The maximum zone-centre phonon frequency without LO shift and minimum direct gap given here for 10 crystals that contain cadmium are results of PBEsol calculations run in SIESTA.

| crystal | structure | max. phonon at Γ, no LO shift (cm⁻¹) | minimum direct gap (eV) |
|---|---|---|---|
| Sc2CdO4 | spinel | 630 | 2.8 |
| MgCdS2 | R3m | 337 | 2.0 |
| Cd3Br4F2 | I4/mmm | 510 | 1.8 |
| CdP2 | Pna2_1 | 464 | 1.8 |
| ZnCd3SeS3 | R3m | 306 | 1.2 |
| TiCdAsP | R3m | 432 | 1.2 |
| ZnIn4CdO8 | F-43m | 620 | 1.1 |
| Cd4Se3S | P3m1 | 281 | 0.7 |
| Zn2Cd3TeS4 | I-4m2 | 308 | 0.7 |
| Cd2TeSe | P3m1 | 183 | 0.3 |

Sc2CdO4 has the highest maximum zone-centre phonon frequency without LO shift in the set, 630 cm⁻¹, while Cd2TeSe has the lowest maximum zone-centre phonon frequency without LO shift, 183 cm⁻¹. A larger minimum direct gap mostly goes with a higher maximum zone-centre phonon frequency without LO shift in this table.

MgCdS2 has a larger minimum direct gap than ZnIn4CdO8, 2.0 eV against 1.1 eV. Its maximum zone-centre phonon frequency without LO shift is nevertheless lower, 337 cm⁻¹ against 620 cm⁻¹. Averaged over the 3 crystals that contain selenium, the maximum zone-centre phonon frequency without LO shift is 257 cm⁻¹. The remaining crystals average 472 cm⁻¹.